## Calculated density and volume per atom of crystals of space group I4/m

Below are 11 crystals of space group I4/m with their density and volume per atom. All values come from PBE calculations run in the unnamed code.

```
crystal  density (g/cm³)  volume per atom (Å³)
TaW4                18.0                 16.92
Ta4In               14.6                 19.10
Rh4Ir               14.2                 14.12
Hf4Si               12.1                 20.38
WMo4                11.9                 15.86
TaH4                10.3                  5.99
Ni4Cu                8.9                 11.08
GeSn4                6.9                 26.20
MgZn4O               5.6                 14.99
Cd2Se5               5.3                 27.66
SiF5                 2.3                 14.86
```

Cd2Se5 has the largest volume per atom, at 27.66 Å³. TaH4 has the smallest, at 5.99 Å³. In this set, the density does not follow the volume per atom in any clear way. The density of a crystal follows from two numbers: mean atomic mass and volume per atom. Mass in u over volume in Å³, times 1.6605, gives density in g/cm³.